This brief covers 21 crystals that contain cadmium. For each, it gives band gap, formation energy and volume per atom. The values come from PBE calculations run in Quantum ESPRESSO 7.5.

| crystal | band gap (eV) | formation energy (eV/atom) | volume per atom (Å³) |
|---|---|---|---|
| Mg2Cd2Te3Se (R3m) | 0.69 | −0.71 | 33.642 |
| Cd2BiAsTe6 (P31m) | 0.00 | −0.06 | 32.561 |
| Cd4PbSe5 (Imm2) | 1.17 | −0.56 | 31.792 |
| Cd3Br2Cl2F2 (Fmmm) | 2.13 | −1.33 | 29.738 |
| Cd3SbP (Cmme) | 0.00 | 0.10 | 27.512 |
| BeCd2HgSe4 (Pm) | 0.44 | −0.51 | 26.366 |
| Cr2CdSe4 (spinel) | 0.38 | −0.56 | 22.888 |
| Cd2SnS3 (P2_1/m) | 0.16 | −0.49 | 22.146 |
| MgZn3CdS5 (R3m) | 1.59 | −0.90 | 21.917 |
| HfCd (P4/nmm) | 0.00 | −0.09 | 21.820 |
| MnCdSe2 (R-3m) | 0.00 | −0.43 | 21.785 |
| CsLiCdF4 (P4/mmm) | 3.12 | −2.33 | 20.976 |
| TiCd (P4/nmm) | 0.00 | −0.07 | 19.104 |
| LiInCdNi (F-43m) | 0.00 | −0.20 | 16.259 |
| MgZn2Cd2CoO6 (Cm) | 0.00 | −1.31 | 13.645 |
| Sc2CdO4 (spinel) | 2.77 | −2.84 | 13.318 |
| ZrCdN2 (R-3m) | 1.67 | −0.69 | 13.139 |
| Mg4CdO5 (Cm) | 1.88 | −2.27 | 13.058 |
| CrCd2O4 (I4/mmm) | 0.00 | −1.23 | 11.901 |
| Cd2Co3Ni3C2 (P4mm) | 0.00 | 0.06 | 11.340 |
| SrLi8CdB4O12 (P2/m) | 3.57 | −2.28 | 10.554 |

The trend is negative. A higher formation energy usually comes with a smaller band gap. BeCd2HgSe4 goes against this trend. Its formation energy is higher than that of MgZn2Cd2CoO6, −0.51 eV/atom against −1.31 eV/atom. Yet its band gap is larger, 0.44 eV against 0.00 eV. Compare Cd3Br2Cl2F2 and MgZn2Cd2CoO6. Their formation energies are −1.33 eV/atom and −1.31 eV/atom, nearly equal. Their band gaps are 2.13 eV and 0.00 eV, clearly apart. Cd3SbP has the highest formation energy in the table: 0.10 eV/atom. Sc2CdO4 has the lowest: −2.84 eV/atom. Split the table by whether the crystals contain oxygen. The 5 that do average −1.99 eV/atom in formation energy. The rest average −0.55 eV/atom.